Below are density of states near the Fermi level, mean nearest-neighbour distance, formation energy and density of 8 crystals of two elements. The values come from PBE calculations run in VASP.

```
crystal,structure,DOS within 0.2 eV of the Fermi level (states/eV per atom),mean nearest-neighbour distance (Å),formation energy (eV/atom),density (g/cm³)
GaP,P4/mmm,0.5,2.7867,0.329,5.027
BiSb,zinc blende,0.5,3.0935,0.228,6.025
Ge5As3,Pm-3m,0.5,2.7189,0.150,6.072
ReB4,Immm,0.2,1.8445,-0.056,8.995
CuS,P6_3mc,0.9,2.2567,-0.173,4.466
TaGe2,P6_222,0.4,2.6837,-0.215,11.001
CoAs2,Pnnm,0.3,2.3529,-0.304,7.372
ZrSn2,Fddd,0.4,2.9871,-0.427,7.861
```

As a rule, the density of states near the Fermi level is lower in crystals whose density is higher. TaGe2 and CoAs2 break the pattern. Density: 11.001 g/cm³ for TaGe2, 7.372 g/cm³ for CoAs2. Density of states near the Fermi level: 0.4 states/eV per atom for TaGe2, 0.3 states/eV per atom for CoAs2, so the density of states near the Fermi level of TaGe2 is higher.